Effective electron mass and Poisson's ratio across crystals of space group P2_1

Listed here are 10 crystals of space group P2_1, each with its effective electron mass and Poisson's ratio as calculated in the unnamed plane-wave code at the PBEsol level.

\begin{tabular}{lrr}
\hline
crystal & electron mass (mₑ) & Poisson's ratio \\
\hline
ZnH4SeN2 & 0.467 & 0.257 \\
LuNbO4 & 1.760 & 0.284 \\
Mg2SiSnN4 & 0.275 & 0.275 \\
SiGeO4 & 0.567 & -0.071 \\
ScTaO4 & 1.974 & 0.289 \\
YNbO4 & 1.497 & 0.273 \\
Mg2SiGeN4 & 0.303 & 0.264 \\
LuTaO4 & 1.723 & 0.281 \\
ZnH4SN2 & 0.628 & 0.253 \\
YTaO4 & 1.394 & 0.277 \\
\hline
\end{tabular}

The highest Poisson's ratio in the table belongs to ScTaO4 (0.289), and the lowest to SiGeO4 (-0.071). As a rule of thumb for this table, a higher Poisson's ratio goes along with a larger effective electron mass, though not in every case. One exception to this is Mg2SiSnN4, which has a higher Poisson's ratio than ZnH4SN2 (0.275 against 0.253), yet its effective electron mass of 0.275 mₑ is smaller than the 0.628 mₑ of ZnH4SN2. Although the Poisson's ratio of Mg2SiSnN4 (0.275) is almost equal to that of YTaO4 (0.277), the two crystals differ markedly in effective electron mass: 0.275 mₑ against 1.394 mₑ. The calculations cannot confirm that all of these crystals can be produced, and some of them have so far existed only on paper.